Calculated values of electronic permittivity and density are given below for 8 crystals that contain hydrogen. All calculations used PBEsol and were run in Quantum ESPRESSO 7.5.

```
crystal       structure  electronic relative permittivity  density (g/cm³)
ZnHF       half-Heusler                               5.5            4.883
K2PdH4           I4/mmm                               3.0            2.495
Na2PdH4          I4/mmm                               3.7            2.884
CsH           rock salt                               3.3            3.672
BaCaLi2H6         Fm-3m                               5.5            3.028
Sr2HN             P-3m1                               6.2            4.165
AlHO2              Pnnm                               3.3            3.581
LiH2N               I-4                               2.8            1.239
```

On the whole, crystals with a higher density also have a higher electronic permittivity. CsH and BaCaLi2H6 are an exception: the density of CsH is higher (3.672 g/cm³ against 3.028 g/cm³), but its electronic permittivity of 3.3 is lower than that of BaCaLi2H6 (5.5). Of the crystals listed, ZnHF has the highest density (4.883 g/cm³) and LiH2N the lowest (1.239 g/cm³).